## A table of ionisation energy, minimum direct gap and electron affinity for films that contain selenium

The following table gives calculated values for the ionisation energy, minimum direct gap and electron affinity of 10 films that contain selenium. The calculations were carried out in GPAW with HSE06@PBE. The geometry of each crystal was fixed in advance by a relaxation with PBEsol.

```
crystal           crystal structure                     film  ionisation energy (eV)  minimum direct gap (eV)  electron affinity (eV)
CaSe(001)                 rock salt                   14.7 Å                   5.336                      3.2                    2.13
BaSeS(010)                       Cc                    4.8 Å                   5.905                      2.8                    3.13
Zn4TeSe2S(11-20)               P3m1                    8.0 Å                   6.077                      2.9                    3.22
CdPbSeS(11-20)                  R3m                    6.0 Å                   5.434                      2.5                    3.33
ZnCd2SeS2(100)                I-4m2                    4.1 Å                   6.229                      2.9                    3.36
SnPbTeSe(11-20)                 R3m                    4.4 Å                   4.912                      1.6                    3.40
ZnSe(10-10)                       –  14 Å, Se at the surface                   6.308                      2.7                    3.65
Ga2SeS(100)                  Pmn2_1                    3.7 Å                   6.242                      2.2                    4.44
AlInAg2Se4(100)                 I-4                    9.0 Å                   6.362                      1.6                    4.88
Nb2SeCO2(100)                  P2_1                   16.3 Å                   6.711                      1.6                    5.40
```

In most cases, a crystal whose electron affinity is larger has a minimum direct gap that is smaller. Not every crystal fits this picture. For Ga2SeS(100) the electron affinity is 4.44 eV, which is larger than the 3.40 eV of SnPbTeSe(11-20), but for SnPbTeSe(11-20) the minimum direct gap is 1.6 eV, and that of Ga2SeS(100), 2.2 eV, is larger. The crystals ZnCd2SeS2(100) and SnPbTeSe(11-20) agree closely in electron affinity (3.36 eV against 3.40 eV) but differ markedly in minimum direct gap (2.9 eV against 1.6 eV). The 3 crystals that contain zinc have a mean minimum direct gap of 2.8 eV, while the others have a mean of 2.2 eV.